Band gap and formation energy of crystals of space group C2/m that contain sulfur, computed values

Listed here are 11 crystals of space group C2/m that contain sulfur together with their band gap and formation energy, which were computed with PBE using Quantum ESPRESSO 7.5. The mean atomic mass listed in the table is not a result of the calculations but follows directly from the chemical formula.

\begin{tabular}{lrrr}
\hline
crystal & band gap (eV) & formation energy (eV/atom) & mean atomic mass (u) \\
\hline
BiSbTe2S & 0.43 & -0.18 & 124 \\
Pb2BiSbS6 & 0.00 & -0.21 & 94 \\
Co3Bi2S2 & 0.00 & -0.21 & 94 \\
Ni3Bi2S2 & 0.00 & -0.29 & 94 \\
Pd3Bi2S2 & 0.00 & -0.35 & 114 \\
InCdS2Br & 1.42 & -0.66 & 74 \\
Ti2WSnS8 & 0.00 & -0.84 & 55 \\
Zr2WSnS8 & 0.00 & -0.96 & 62 \\
Hf2WSnS8 & 0.00 & -0.97 & 76 \\
RbKLa2S4 & 2.67 & -1.92 & 66 \\
ZrTi3S2O6 & 0.20 & -2.46 & 33 \\
\hline
\end{tabular}

The formation energy and the mean atomic mass tend to rise together: where the formation energy is higher, the mean atomic mass is mostly higher too. Pb2BiSbS6 and Pd3Bi2S2 go against this: Pb2BiSbS6 has the higher formation energy of the two (-0.21 eV/atom against -0.35 eV/atom), yet its mean atomic mass is lower (94 u against 114 u). Among the 5 crystals that contain bismuth, the formation energy averages -0.25 eV/atom, whereas the others give a mean of -1.30 eV/atom. In the series Ti2WSnS8 -0.84 eV/atom, Zr2WSnS8 -0.96 eV/atom, Hf2WSnS8 -0.97 eV/atom, each step down the group brings a decrease in the formation energy.

Calculations with PBE usually give band gaps that are smaller than measured.